## Computed shear modulus, longitudinal speed of sound and maximum zone-centre phonon frequency without LO shift for crystals that contain arsenic

The table below lists the calculated shear modulus, longitudinal speed of sound and maximum zone-centre phonon frequency without LO shift of 14 crystals that contain arsenic. All values were obtained with SevenNet-0 in SevenNet.

| crystal | shear modulus (GPa) | longitudinal speed of sound (km/s) | max. phonon at Γ, no LO shift (cm⁻¹) |
|---|---|---|---|
| Al3AsP2 (P3m1) | 35.03 | 6.83 | 406 |
| Al3BAs2P2 (Pm) | 34.46 | 6.28 | 607 |
| TaNb5As2P4 (Imm2) | 62.29 | 5.84 | 330 |
| Al6Sb2AsP3 (Pm) | 27.67 | 5.63 | 418 |
| ScAs (rock salt) | 30.27 | 5.01 | 154 |
| Ga5As4P (Imm2) | 28.10 | 4.52 | 327 |
| AlGaInAs3 (Cm) | 23.35 | 4.23 | 302 |
| GaIn2As2P (I-4m2) | 23.37 | 4.08 | 299 |
| AlInSbAs (P3m1) | 17.14 | 3.89 | 301 |
| In3As2P (C222_1) | 19.69 | 3.76 | 293 |
| AlIn2SbAs2 (Imm2) | 17.42 | 3.75 | 303 |
| Ag3AsO3 (R3c) | 18.86 | 3.51 | 624 |
| In8Sb3As2P3 (Pm) | 13.72 | 3.39 | 284 |
| In3SbAsP (P3m1) | 13.74 | 3.35 | 281 |

The longitudinal speed of sound ranges from 3.35 km/s for In3SbAsP up to 6.83 km/s for Al3AsP2. In general, the longitudinal speed of sound is higher where the shear modulus is higher, although the trend is not strict.

Compare Ag3AsO3 with AlInSbAs. The shear modulus is higher for Ag3AsO3 (18.86 GPa against 17.14 GPa), but the longitudinal speed of sound of Ag3AsO3 is lower (3.51 km/s against 3.89 km/s). Averaged over the 7 crystals that contain indium, the longitudinal speed of sound is 3.78 km/s, compared with 5.37 km/s for the remaining ones.